The table lists the formation energy and mean nearest-neighbour distance of 8 crystals that contain lithium, as calculated with PET-MAD-S 1.6+D3(BJ) in UPET. The mean atomic mass is given by the formula of each crystal and does not come from the calculations.

```
crystal,structure,formation energy (eV/atom),mean atomic mass (u),mean nearest-neighbour distance (Å)
NaLiSb2F12,R-3m,-2.725,31,1.92
LiAgSb2F12,R-3m,-2.450,37,1.94
LiYF4,I4_1/a,-4.115,29,1.94
Li2MgHgF6,P4/mmm,-2.510,35,2.12
Li6La2SeC2S,Cm,-0.776,38,2.35
LiZnP,half-Heusler,-0.687,34,2.45
LiSbS2,P4/mmm,-0.797,48,2.62
LiI,rock salt,-1.591,67,2.96
```

As a general tendency, the mean nearest-neighbour distance is larger where the mean atomic mass is higher. One exception concerns LiAgSb2F12 and LiZnP. The mean atomic mass is higher for LiAgSb2F12 (37 u) than for LiZnP (34 u), while the mean nearest-neighbour distance of LiAgSb2F12, at 1.94 Å, is smaller than that of LiZnP, at 2.45 Å. Among these crystals, the mean nearest-neighbour distance of LiI is the largest, at 2.96 Å. That of NaLiSb2F12 is the smallest, at 1.92 Å.